## Table of density and lattice parameter a for crystals of space group R32

This table covers 11 crystals of space group R32. Its columns give the density and lattice parameter a. The numbers come from LDA calculations run in Quantum ESPRESSO 7.5.

```json
[
  {"crystal": "Ag3AuS2", "density (g/cm³)": 7.44, "a (Å)": 7.411},
  {"crystal": "Al2W3Mo3", "density (g/cm³)": 12.56, "a (Å)": 6.938},
  {"crystal": "Nb3V3As2", "density (g/cm³)": 8.41, "a (Å)": 6.880},
  {"crystal": "Al2Ru3Mo3", "density (g/cm³)": 9.54, "a (Å)": 6.842},
  {"crystal": "Zr3O", "density (g/cm³)": 7.07, "a (Å)": 5.545},
  {"crystal": "LaYAl2O6", "density (g/cm³)": 6.14, "a (Å)": 5.270},
  {"crystal": "LaScAl2O6", "density (g/cm³)": 5.57, "a (Å)": 5.206},
  {"crystal": "ZrNb5N6", "density (g/cm³)": 8.47, "a (Å)": 5.147},
  {"crystal": "HfNb5N6", "density (g/cm³)": 9.68, "a (Å)": 5.134},
  {"crystal": "TiNb5N6", "density (g/cm³)": 8.20, "a (Å)": 5.082},
  {"crystal": "VW2N3", "density (g/cm³)": 13.60, "a (Å)": 4.852}
]
```

Sorting the crystals by lattice parameter a does not sort them by density. No clear link between the two appears here. Compare Al2W3Mo3 and Nb3V3As2. Their lattice parameter a is almost the same, 6.938 Å and 6.880 Å. Their density is clearly different, 12.56 g/cm³ and 8.41 g/cm³. Which crystal has the largest lattice parameter a? The answer is Ag3AuS2, with 7.411 Å. The smallest lattice parameter a is found for VW2N3, with 4.852 Å.

Keep in mind that LDA slightly underestimates volumes. The densities are therefore slightly overestimated.